# A comparison of density, effective electron mass and mean nearest-neighbour distance across crystals that contain bismuth

Using r2SCAN+D3(BJ) in VASP, I worked out the density, effective electron mass and mean nearest-neighbour distance for 7 crystals that contain bismuth, and these calculated values make up the table below.

| crystal | structure | density (g/cm³) | electron mass (mₑ) | mean nearest-neighbour distance (Å) |
|---|---|---|---|---|
| BiI3 | R-3 | 5.620 | 0.577 | 3.0838 |
| LiBiSCl2 | Cmcm | 4.910 | 0.417 | 2.5368 |
| SiBiTe3 | P-31m | 6.116 | 0.249 | 2.6068 |
| InBi3S6 | R-3m | 6.176 | 0.245 | 2.7179 |
| Bi5SbTe4S5 | Cm | 6.788 | 0.194 | 2.8207 |
| Bi5SbTe2S7 | Cm | 6.537 | 0.189 | 2.7694 |
| Bi2TeSe2 | R-3m | 7.578 | 0.152 | 2.9424 |

Broadly speaking, the density falls as the effective electron mass rises, though there are some exceptions. BiI3 goes against this. Its effective electron mass is larger than that of LiBiSCl2 (0.577 mₑ against 0.417 mₑ), yet its density is higher (5.620 g/cm³ against 4.910 g/cm³). The effective electron mass is largest for BiI3, at 0.577 mₑ, and smallest for Bi2TeSe2, at 0.152 mₑ. The 4 crystals that contain tellurium have a mean effective electron mass of 0.196 mₑ, whereas the others have a mean of 0.413 mₑ.